### Computed values of elastic constant C11, elastic constant C44, longitudinal speed of sound and elastic constant C33 for crystals of space group P4/mmm that contain bromine

The table below lists the elastic constant C11, elastic constant C44, longitudinal speed of sound and elastic constant C33 of 6 crystals of space group P4/mmm that contain bromine, as I calculated them with SevenNet-l3i5 in SevenNet 0.13.0. Calculations of this kind do not show whether all of these crystals can be made, and some of them exist only on paper.

\begin{tabular}{lrrrr}
\hline
crystal & C11 (GPa) & C44 (GPa) & longitudinal speed of sound (km/s) & C33 (GPa) \\
\hline
CsRbBr2 & 29.91 & 3 & 2.34 & 29.8 \\
RbKBr2 & 35.54 & 3 & 2.62 & 35.9 \\
CsPbBrCl2 & 44.54 & 4 & 2.72 & 43.5 \\
Cs2HgPBr6 & 52.89 & 8 & 2.90 & 33.8 \\
Cs2AgPBr6 & 58.13 & 8 & 2.94 & 28.1 \\
Cs2CuPBr6 & 55.11 & 12 & 3.05 & 28.6 \\
\hline
\end{tabular}

The longitudinal speed of sound of Cs2CuPBr6, 3.05 km/s, is the highest in the table, and that of CsRbBr2, 2.34 km/s, is the lowest. In most pairs of crystals, the one with the higher longitudinal speed of sound also has the higher elastic constant C44. Separating out the 3 crystals that contain phosphorus gives a mean longitudinal speed of sound of 2.96 km/s for them and 2.56 km/s for the rest.